# Mean nearest-neighbour distance, shear modulus, Poisson's ratio and transverse speed of sound of crystals of space group Cmmm

In this table, 13 crystals of space group Cmmm appear with their mean nearest-neighbour distance, shear modulus, Poisson's ratio and transverse speed of sound. None of the numbers were measured. All were calculated with PET-OMat-S in UPET.

```
crystal	mean nearest-neighbour distance (Å)	shear modulus (GPa)	Poisson's ratio	transverse speed of sound (km/s)
ZrCoH2	1.955	67.78	0.3072	3.1
ThFeB4	1.981	163.89	0.1997	4.3
NbSi3C4	2.056	117.84	0.2746	4.9
YAl3N4	2.093	134.29	0.2283	5.4
ZrHf2VN4	2.219	130.76	0.2769	3.6
Hf3MoN4	2.227	116.91	0.3121	3.0
YIn3N4	2.357	85.59	0.2840	3.4
TiNbS4	2.407	26.56	0.3604	2.7
Cr5Ni	2.439	84.04	0.2817	3.3
Al3Fe4Ni	2.458	52.49	0.3190	2.8
BaZrInSi2	2.785	16.18	0.3607	1.7
HfW	2.846	43.61	0.3813	1.6
Cs2Pb2BrCl5	3.062	7.53	0.3373	1.4
```

A higher transverse speed of sound usually comes with a smaller mean nearest-neighbour distance in this table, with some exceptions. Not every pair follows this. YAl3N4 has a higher transverse speed of sound than ZrCoH2, 5.4 km/s against 3.1 km/s, yet its mean nearest-neighbour distance is larger: 2.093 Å against 1.955 Å. Of all entries, Cs2Pb2BrCl5 has the largest mean nearest-neighbour distance (3.062 Å) and ZrCoH2 the smallest (1.955 Å).